This table collects calculated density of states near the Fermi level and formation energy for 9 crystals that contain hafnium, obtained with PBEsol as implemented in GPAW 26.7.0. Mean atomic masses were obtained from the formulas, not from the calculations.

```
crystal     structure  DOS within 0.2 eV of the Fermi level (states/eV per atom)  mean atomic mass (u)  formation energy (eV/atom)
NaHfAl4            Pm                                                      0.503                    52                       0.038
HfTi2CN2       I4/mmm                                                      0.364                    52                      -1.532
HfNb3N4          C2/m                                                      0.376                    64                      -1.262
HfNbRuN3         P3m1                                                      0.341                    69                      -0.886
ZrHfN2           C2/m                                                      0.300                    74                      -1.933
ZrHfWN3          P3m1                                                      0.416                    83                      -1.290
HfTaSi2          R-3m                                                      0.539                   104                      -0.353
MgHfHg2Se4      P-3m1                                                      0.497                   115                      -0.603
Hf2ZnPd       Heusler                                                      1.239                   132                      -0.351
```

- For density of states near the Fermi level, the extremes are Hf2ZnPd with 1.239 states/eV per atom and ZrHfN2 with 0.300 states/eV per atom.
- In general, a higher formation energy goes with a higher density of states near the Fermi level in this table, though not in every case.
- Compared with ZrHfWN3, HfNbRuN3 has the higher formation energy (-0.886 eV/atom against -1.290 eV/atom), but its density of states near the Fermi level, 0.341 states/eV per atom, is lower than the 0.416 states/eV per atom of ZrHfWN3.
- Taking only the 5 crystals that contain nitrogen, the mean density of states near the Fermi level comes to 0.359 states/eV per atom. The remaining crystals give 0.695 states/eV per atom.
- A close match in formation energy does not mean a close match in density of states near the Fermi level: HfTaSi2 and Hf2ZnPd have -0.353 eV/atom and -0.351 eV/atom, but 0.539 states/eV per atom and 1.239 states/eV per atom.